## Results for point defects in crystals that contain aluminium: change in volume per atom, density of states near the Fermi level, substitution energy and distance to the site's neighbours

For 6 point defects in crystals that contain aluminium, the change in volume per atom, density of states near the Fermi level, substitution energy and distance to the site's neighbours were calculated with HSE06 using the unnamed code. The results are given in the table below.

```
crystal    crystal structure                      defect  change in volume (%)  DOS within 0.4 eV of the Fermi level (states/eV per atom)  substitution energy (eV)  mean distance to neighbours (Å)
Zr2Al4C5                R-3m   N-doped, cell of 33 atoms                 -1.01                                                       0.06                      -3.4                           2.0480
AlB2                  P6/mmm  Ge-doped, cell of 24 atoms                  2.77                                                       0.11                       2.6                           2.4527
AlNi               CsCl type  Pt-doped, cell of 32 atoms                  0.64                                                       0.28                       0.4                           2.6130
AlRu               CsCl type  Cd-doped, cell of 32 atoms                  1.61                                                       0.46                       0.4                           2.7386
TaNb3Al12               P2/m  Ga-doped, cell of 32 atoms                  0.03                                                       0.12                       0.1                           2.8210
Al                    I4/mmm  In-doped, cell of 36 atoms                  1.71                                                       0.34                       0.7                           2.9310
```

- The distance to the site's neighbours was largest for In-doped Al (2.9310 Å) and smallest for N-doped Zr2Al4C5 (2.0480 Å).
- Crystals with a larger distance to the site's neighbours generally had a higher density of states near the Fermi level, although the trend was not strict.
- The trend was broken by Ga-doped TaNb3Al12 and Pt-doped AlNi: although the distance to the site's neighbours was larger for Ga-doped TaNb3Al12 (2.8210 Å) than for Pt-doped AlNi (2.6130 Å), the density of states near the Fermi level of Ga-doped TaNb3Al12 was lower, at 0.12 states/eV per atom against 0.28 states/eV per atom.

All defects were neutral, and their energies refer to atoms exchanged with the pure elements.